Films with (010) faces that contain selenium and their calculated surface energy, ionisation energy, electron affinity and band gap

The table below gives the surface energy, ionisation energy, electron affinity and band gap of 17 films with (010) faces that contain selenium, as calculated with PBEsol in GPAW.

```
crystal           crystal structure    film  surface energy (J/m²)  ionisation energy (eV)  electron affinity (eV)  band gap (eV)
Mg3Se2S(010)                 Cmc2_1   3.6 Å                    0.4                   6.236                     3.0           3.24
MgZn3SeS3(010)                   Cm   5.8 Å                    0.5                   6.117                     3.4           2.69
Mg2SeS(010)                    Pmmn   5.3 Å                    0.4                   5.324                     2.9           2.43
BeCd4Te3Se2(010)                 Cm   6.5 Å                    0.3                   5.483                     3.8           1.66
Cd4Se3S(010)                     Cm   8.5 Å                    0.3                   5.885                     4.3           1.61
Tl2BiSbSe4(010)                C2/m   4.2 Å                    0.2                   4.879                     3.3           1.54
MgCd2HgSe4(010)                  Cm   8.6 Å                    0.3                   5.791                     4.4           1.41
Ga2Se3(010)                      Cc  11.7 Å                    0.4                   5.397                     4.1           1.27
ZnCd2Te2Se(010)                Imm2   6.6 Å                    0.3                   5.168                     4.0           1.15
Bi2Se3(010)                    Pnma   6.2 Å                    0.4                   4.930                     3.9           1.05
PdSeS(010)                   Pca2_1   5.9 Å                    0.4                   5.297                     4.5           0.83
Pb5SeS4(010)                   Immm   8.9 Å                    0.3                   4.421                     3.7           0.76
Ge4Te2SeS(010)                   Cm   4.0 Å                    0.3                   4.591                     4.0           0.55
Sc2GeTe2Se2(010)               Imm2   8.6 Å                    0.4                   4.775                     4.2           0.54
HgPb3Te3Se(010)                Amm2  18.2 Å                    0.4                   4.627                     4.2           0.47
Sc2Sb2Te5Se(010)                 Cm   8.0 Å                    0.6                   4.876                     4.6           0.32
Sn2Sb2Te4Se(010)                 Cm  12.2 Å                    0.2                   4.413                     4.1           0.31
```

Crystals with a larger band gap tend, on the whole, to have a higher ionisation energy as well. The tendency does not hold for Pb5SeS4(010) and Sc2Sb2Te5Se(010). With a band gap of 0.76 eV, Pb5SeS4(010) lies above Sc2Sb2Te5Se(010) at 0.32 eV, yet the ionisation energy of Pb5SeS4(010) is lower, with 4.421 eV against 4.876 eV. Averaged over the 4 crystals that contain magnesium, the band gap amounts to 2.44 eV. For the others, the average is 0.93 eV. The values of band gap lie between 0.31 eV, found for Sn2Sb2Te4Se(010), and 3.24 eV, found for Mg3Se2S(010).